This table lists the ionisation energy, electron affinity and band gap of 7 films that contain phosphorus. All values were calculated with r2SCAN in GPAW. Keep in mind where the structures come from. They were relaxed earlier with PBEsol.

```
crystal           crystal structure    film  ionisation energy (eV)  electron affinity (eV)  band gap (eV)
BP(110)                 zinc blende  14.4 Å                     5.7                    5.09          0.599
AlGaInP3(11-20)                P3m1   7.9 Å                     5.7                    4.09          1.632
InP(110)                zinc blende  10.4 Å                     5.4                    4.09          1.312
Ga4InAs2P3(010)                  Cm   7.9 Å                     5.4                    4.00          1.400
GaInP2(11-20)                   R3m   8.0 Å                     5.6                    3.97          1.593
AlP(10-10)                 wurtzite  13.4 Å                     6.0                    3.88          2.081
Al2GaAsP2(11-20)               P3m1   3.9 Å                     6.0                    3.68          2.324
```

Now compare electron affinity and band gap. Crystals with a larger electron affinity mostly have a smaller band gap. This is a tendency, not a strict rule. Here is a case that breaks the rule. AlGaInP3(11-20) has an electron affinity of 4.09 eV, Ga4InAs2P3(010) one of 4.00 eV. So the electron affinity is larger for AlGaInP3(11-20). Its band gap is 1.632 eV, though, and that is larger than 1.400 eV for Ga4InAs2P3(010). In this set, Al2GaAsP2(11-20) has the largest band gap: 2.324 eV. BP(110) lies at the other end, with 0.599 eV.